Using r2SCAN in GPAW, we calculated the volume per atom, net spin moment per atom and density of 10 crystals of four elements, and the results are collected in the table below. The mean atomic mass in the table is not a calculated result, but follows directly from each formula.

```
crystal    structure  volume per atom (Å³)  mean atomic mass (u)  net moment per atom (μB)  density (g/cm³)
FeCu2SnS4       Fmm2                19.773                 53.74                       0.0             4.51
MnGaTe2I        P2/m                31.529                101.35                       0.0             5.34
Ba2VPN4         P4mm                15.278                 51.58                       0.1             5.61
SrCaRu2O6      I-42m                11.774                 42.58                       0.4             6.01
La2TiCoO6      Fm-3m                12.023                 48.06                       0.3             6.64
Ba2CoMoO6      Fm-3m                13.142                 52.55                       0.3             6.64
Sr2NiWO6       Fm-3m                12.261                 51.38                       0.2             6.96
KRu2BiO6        Imm2                12.056                 54.62                       0.4             7.52
Ba2CoWO6       Fm-3m                13.285                 61.34                       0.3             7.67
In2Co6CN       Fm-3m                11.306                 60.93                       0.7             8.95
```

Averaged over the 4 crystals that contain cobalt, the net spin moment per atom is 0.4 μB. For the others, it is 0.2 μB. As a loose trend, the net spin moment per atom is smaller in those crystals whose volume per atom is larger. One pair that breaks the pattern is Ba2CoWO6 and Sr2NiWO6. Although Ba2CoWO6 has a larger volume per atom (13.285 Å³, compared with 12.261 Å³ for Sr2NiWO6), its net spin moment per atom is larger (0.3 μB, compared with 0.2 μB).